For 13 crystals that contain bismuth, the density of states near the Fermi level, volume per atom and density given below were calculated at the r2SCAN level using the unnamed plane-wave code. The values of mean atomic mass derive from the composition, not from the calculations.

```
crystal            structure  DOS within 0.2 eV of the Fermi level (states/eV per atom)  volume per atom (Å³)  mean atomic mass (u)  density (g/cm³)
TiAlBi2O6             P4/mmm                                                      0.366                11.466                  58.9             8.53
Li2MgBi               P4/mmm                                                      0.210                20.944                  61.8             4.90
BiFeO3      cubic perovskite                                                      0.402                11.552                  62.6             8.99
TaSn2BiO6             P4/mmm                                                      0.210                15.022                  72.3             8.00
AgBiO3                   R-3                                                      0.650                14.719                  73.0             8.23
Ti3Bi               P6_3/mmc                                                      1.456                18.516                  88.1             7.91
Li2AuBi                F-43m                                                      0.109                19.152                 105.0             9.10
Bi4SbIO4                C2/m                                                      0.034                21.127                 114.9             9.03
Al2CdBi2                Cmmm                                                      0.471                26.874                 116.9             7.22
CaHgBiF               P4/nmm                                                      0.136                23.165                 117.2             8.40
MgSn2Bi2                R-3m                                                      0.282                30.121                 135.9             7.49
In3TlBi3Sb              Amm2                                                      0.302                31.028                 162.2             8.68
PbBi                  P4/mmm                                                      0.488                31.698                 208.1            10.90
```

As a rule, though not without exception, the crystals with a higher mean atomic mass also show a larger volume per atom. The tendency does not hold for AgBiO3 and Li2MgBi. Although AgBiO3 has a higher mean atomic mass (73.0 u, against 61.8 u for Li2MgBi), its volume per atom of 14.719 Å³ is smaller than the 20.944 Å³ of Li2MgBi. Of the crystals listed, 5 contain oxygen. Their mean volume per atom is 14.777 Å³, while that of the others is 25.187 Å³.